# Results for crystals of space group P4/nmm: density of states near the Fermi level and Fermi velocity

The following table holds density of states near the Fermi level and Fermi velocity of 12 crystals of space group P4/nmm, as computed with PBE in FLEUR MaX-R8.1. The structures come from an earlier relaxation with PBEsol, a different method from the one used here. We take the mean atomic mass from the formula, not from the calculations.

| crystal | DOS within 0.2 eV of the Fermi level (states/eV per atom) | mean atomic mass (u) | mean Fermi velocity (×10⁵ m/s) |
|---|---|---|---|
| NiCu | 1.06 | 61 | 2.7 |
| CoCu | 0.91 | 61 | 3.2 |
| TiS | 0.86 | 40 | 3.5 |
| ZrCd | 0.70 | 102 | 3.7 |
| CuW | 0.53 | 124 | 4.0 |
| CuMo | 0.58 | 80 | 4.0 |
| AgMo | 0.75 | 102 | 4.1 |
| TiAg | 0.56 | 78 | 4.1 |
| TiAu | 0.52 | 122 | 4.3 |
| ZrS | 0.59 | 62 | 5.7 |
| InBi | 0.28 | 162 | 6.7 |
| InCu | 0.38 | 89 | 11.1 |

The Fermi velocity and the density of states near the Fermi level tend to move in opposite directions: a higher Fermi velocity usually comes with a lower density of states near the Fermi level. ZrS and CuW do not fit the tendency. With the higher Fermi velocity (5.7 ×10⁵ m/s against 4.0 ×10⁵ m/s), ZrS still has the higher density of states near the Fermi level (0.59 states/eV per atom against 0.53 states/eV per atom). For the density of states near the Fermi level, NiCu leads the table with 1.06 states/eV per atom, and InBi comes last with 0.28 states/eV per atom.